We calculated the lattice parameter c, density and mean nearest-neighbour distance of 6 crystals of space group P4/nbm that contain oxygen. The calculations used PBE and were run in CP2K 2026.2.

```
crystal     c (Å)  density (g/cm³)  mean nearest-neighbour distance (Å)
Na2CaV4O12  5.040             2.86                                1.821
Na2SrV4O12  5.074             3.00                                1.830
ZrSiO4      4.550             5.07                                1.770
ZrTiO4      4.909             5.23                                1.931
ZrGeO4      4.758             5.90                                1.886
HfTiO4      4.886             7.68                                1.929
```

Crystals with a larger mean nearest-neighbour distance mostly have a higher density as well. Compare Na2CaV4O12 with ZrSiO4. The mean nearest-neighbour distance is 1.821 Å for Na2CaV4O12 and 1.770 Å for ZrSiO4. The density is 2.86 g/cm³ for Na2CaV4O12 and 5.07 g/cm³ for ZrSiO4, so it is lower for the crystal with the larger mean nearest-neighbour distance. The mean nearest-neighbour distance ranges from 1.770 Å for ZrSiO4 to 1.931 Å for ZrTiO4. ZrTiO4 and HfTiO4 have nearly the same mean nearest-neighbour distance, 1.931 Å and 1.929 Å. Their densities differ clearly, with 5.23 g/cm³ against 7.68 g/cm³.